**The c-axis phonon-limited resistivity at 300 K and lattice parameter c of crystals of space group P-31m**

The following table summarises the c-axis phonon-limited resistivity at 300 K and lattice parameter c obtained so far for 9 crystals of space group P-31m. Every value comes from a calculation with r2SCAN, run in the unnamed plane-wave code.

```
crystal,c-axis phonon-limited resistivity at 300 K (μΩ cm),c (Å)
Mo2C,50.00,4.751
Y6O,46.69,5.693
W2C,45.93,4.747
Ti6O,41.71,4.726
Sc6O,36.06,5.218
Nb2C,30.32,4.948
V6CN2,25.36,4.509
Nb6CN2,22.74,4.975
Ta6CN2,19.53,4.925
```

Within this set, the lattice parameter c does not follow the c-axis phonon-limited resistivity at 300 K in any recognisable way.